## Elastic constants C11 across a set of crystals of space group P-3m1

Calculations with PET-MAD-S 1.6+D3(BJ) in UPET provide the elastic constants C11 of the 8 crystals of space group P-3m1 gathered in the table below. The mean atomic mass in the table is not a result of the calculations but follows directly from the chemical formula.

```
crystal  mean atomic mass (u)  C11 (GPa)
ZrHfSe4                    98      115.1
Sc2GaN3                    34      446.3
GaInSe2                    86       80.6
Sc2InN3                    41      407.9
MgZn3I8                   103       55.4
Sc2AlN3                    26      458.1
YIn2N3                     60      332.0
Sr2CaF6                    37      123.1
```

A tendency can be seen between the two properties, in that a higher mean atomic mass usually comes with a lower elastic constant C11. A departure from this tendency is seen for ZrHfSe4 and GaInSe2. Of the two, ZrHfSe4 has the higher mean atomic mass, 98 u compared with 86 u, whereas its elastic constant C11, 115.1 GPa, is higher than the 80.6 GPa of GaInSe2.